# Minimum direct gaps calculated for crystals that contain cadmium

The minimum direct gaps of 13 crystals that contain cadmium, calculated at the HSE06@PBE level with GPAW 26.7.0, are listed in the table. Prior to these calculations, all structures were relaxed with PBE. Mean atomic masses were obtained from the formulae rather than from the calculations.

| crystal | structure | mean atomic mass (u) | minimum direct gap (eV) |
|---|---|---|---|
| CdPbSe2 | P3m1 | 119.39 | 2.2 |
| Cd6Te5S | Cm | 112.04 | 1.1 |
| Ba2Cd2BiAsF2 | P4mm | 102.67 | 1.1 |
| MgCdTe2 | I-42d | 97.98 | 2.2 |
| BaCdSbF | P4/nmm | 97.62 | 0.8 |
| La2CdP2Te | P-6m2 | 96.63 | 2.3 |
| Cd8Te3Se2S3 | Pm | 96.01 | 1.1 |
| CdSe | P6_3mc | 95.69 | 1.2 |
| Li2CdSiSe4 | I-4 | 58.78 | 3.2 |
| Zn2Ga2CdGeO8 | Cm | 41.66 | 2.3 |
| CdSO4 | Pmn2_1 | 34.74 | 5.1 |
| Al4CdSnO8 | F-43m | 33.36 | 2.5 |
| Be3CdO4 | I-42m | 25.43 | 4.6 |

As a general tendency, crystals whose mean atomic mass is higher have a smaller minimum direct gap. An exception is provided by CdPbSe2 and BaCdSbF: CdPbSe2 has the higher mean atomic mass (119.39 u against 97.62 u), yet its minimum direct gap is larger (2.2 eV against 0.8 eV).

Averaged over the 4 crystals that contain oxygen, the minimum direct gap amounts to 3.6 eV. The average over the rest of the table is 1.7 eV. The largest minimum direct gap is found for CdSO4 (5.1 eV), the smallest for BaCdSbF (0.8 eV).